# Table of formation energy and minimum direct gap for crystals that contain cadmium

The following table covers 13 crystals that contain cadmium. The formation energy and minimum direct gap given there were calculated in VASP with PBE. I should add that the mean atomic mass comes from the formula, not from the calculations.

```
crystal	formation energy (eV/atom)	minimum direct gap (eV)	mean atomic mass (u)
Na2CdAu4S4 (Ibam)	-0.5028	1.90	97.7
MgZnCd2Te4 (Cm)	-0.5514	1.00	103.1
ZnCd3Se2S2 (Pm)	-0.6271	0.62	78.1
ZnCd2Se2S (I-4m2)	-0.6443	0.76	80.0
Mg2Cd2HgSe5 (P3m1)	-0.7843	0.29	86.9
Cd3HgO4 (C2/m)	-0.7964	0.57	75.2
CdSnO2 (Pm)	-1.0931	0.66	65.8
CsCdI2Cl (Pmmm)	-1.1763	1.74	106.9
Cd2Sb2O7 (C2/m)	-1.2188	1.39	52.8
Zn5Cd3O8 (Pm)	-1.2539	0.20	49.5
LiCdAsO4 (I-4)	-1.4949	3.00	36.9
MgCdO2 (P4/mmm)	-1.7279	1.83	42.2
Mg3Zn2CdO6 (Pm)	-1.9453	1.21	34.3
```

The formation energy and the mean atomic mass tend to rise together: crystals with a higher formation energy mostly show a higher mean atomic mass. For ZnCd3Se2S2 and CsCdI2Cl the tendency is reversed. The formation energy is −0.6271 eV/atom for ZnCd3Se2S2 and −1.1763 eV/atom for CsCdI2Cl, while the mean atomic mass is 78.1 u and 106.9 u, so that the mean atomic mass of ZnCd3Se2S2 is lower despite its higher formation energy. In the table, Na2CdAu4S4 has the highest formation energy and Mg3Zn2CdO6 the lowest formation energy, with values of −0.5028 eV/atom and −1.9453 eV/atom respectively. Averaged over the 7 crystals that contain oxygen, the formation energy is −1.3615 eV/atom. For the remaining crystals it is −0.7144 eV/atom. Whether each of these crystals can be made is not something these calculations reveal, and a number of them exist only on paper.